For 15 crystals of space group R3m, the table gives the transverse speed of sound, longitudinal speed of sound and density as calculated with PBE in VASP 6.6.1.

| crystal | transverse speed of sound (km/s) | longitudinal speed of sound (km/s) | density (g/cm³) |
|---|---|---|---|
| Al4SbAsP2 | 3.49 | 6.101 | 3.215 |
| Al5SbAs3P | 3.29 | 5.738 | 3.512 |
| Al2GaB2N5 | 5.08 | 9.543 | 3.974 |
| VCu3SeS3 | 2.40 | 4.160 | 4.193 |
| Si6SnPb | 3.11 | 5.316 | 4.225 |
| Al3GaSb3As | 2.66 | 4.620 | 4.309 |
| B4SbAsP2 | 5.19 | 8.079 | 4.507 |
| Ga4SbAsP2 | 2.80 | 4.843 | 4.696 |
| LaScSb2O6 | 1.90 | 4.279 | 4.718 |
| VCu3Se3S | 2.11 | 3.674 | 4.846 |
| MgSnN2 | 3.33 | 6.160 | 4.907 |
| In4SbAsP2 | 2.19 | 4.004 | 5.028 |
| TiGe2SnO6 | 2.67 | 5.598 | 5.069 |
| Zn2Cd2Te3Se | 1.80 | 3.445 | 5.439 |
| ZnHgS2 | 1.93 | 3.853 | 5.852 |

Among these crystals, B4SbAsP2 has the highest transverse speed of sound, at 5.19 km/s, and Zn2Cd2Te3Se the lowest transverse speed of sound, at 1.80 km/s. The crystals with a higher transverse speed of sound mostly also have a higher longitudinal speed of sound. Against this tendency, VCu3Se3S has a higher transverse speed of sound than LaScSb2O6 (2.11 km/s and 1.90 km/s) and still a lower longitudinal speed of sound (3.674 km/s and 4.279 km/s). The transverse speed of sound drops at each step along B4SbAsP2 5.19 km/s, Al4SbAsP2 3.49 km/s, Ga4SbAsP2 2.80 km/s, In4SbAsP2 2.19 km/s, in which one element moves down its group. Calculations of this kind do not establish that each of these crystals can be prepared, and some are purely hypothetical.